Densities of states near the Fermi level across crystals of space group P-3m1

This brief covers 10 crystals of space group P-3m1. The densities of states near the Fermi level in the table come from my HSE06 calculations in VASP 6.6.1. I used structures that had already been relaxed with r2SCAN. Unlike the other columns, the mean atomic mass follows from the formula alone.

\begin{tabular}{lrr}
\hline
crystal & DOS within 0.2 eV of the Fermi level (states/eV per atom) & mean atomic mass (u) \\
\hline
Al3Cu2 & 0.18 & 41.61 \\
Ta2NbC3 & 0.27 & 81.81 \\
Zn2Al3 & 0.31 & 42.34 \\
In3Pd2 & 0.25 & 111.46 \\
Al3Co2 & 0.51 & 39.76 \\
Hg2PbS3 & 0.06 & 117.43 \\
MgAl2AgAu2 & 0.21 & 96.68 \\
Al3Pd2 & 0.20 & 58.76 \\
Be2PbS3 & 0.04 & 53.57 \\
TaNbN2 & 0.19 & 75.47 \\
\hline
\end{tabular}

The highest density of states near the Fermi level in the table belongs to Al3Co2, at 0.51 states/eV per atom, and the lowest to Be2PbS3, at 0.04 states/eV per atom. The mean atomic mass does not follow the density of states near the Fermi level in any clear way here.